# Point defects in crystals that contain tellurium and their maximum atomic spin moment and density of states near the Fermi level

For 6 point defects in crystals that contain tellurium, the maximum atomic spin moment and density of states near the Fermi level given below were obtained from r2SCAN calculations carried out in VASP 6.6.1. The calculations were performed on structures relaxed beforehand with rev-vdW-DF2.

| crystal | crystal structure | defect | max. spin moment of an atom (μB) | DOS within 0.4 eV of the Fermi level (states/eV per atom) |
|---|---|---|---|---|
| CrTe2 | P-3m1 | Te vacancy, cell of 26 atoms | 3.237 | 0.463 |
| CrMoTe4 | P-6m2 | Te vacancy (next to 3 Cr), cell of 23 atoms | 3.117 | 0.238 |
| FeTe | Cmme | In-doped, −2.4% biaxial strain in the (001) plane, cell of 32 atoms | 2.750 | 0.585 |
| NbMoTe2Se2 | P3m1 | Fe-doped, cell of 24 atoms | 2.665 | 0.444 |
| Pt3TeSe2S3 | Cm | Fe-doped, cell of 27 atoms | 1.211 | 0.215 |
| TiPtTe2Se2 | P-3m1 | 25% Br | 0.314 | 0.608 |

TiPtTe2Se2 with 25% Br and Fe-doped Pt3TeSe2S3 mark the two ends of the density of states near the Fermi level range, at 0.608 states/eV per atom and 0.215 states/eV per atom respectively. A comparison of the density of states near the Fermi level and maximum atomic spin moment columns reveals no consistent trend.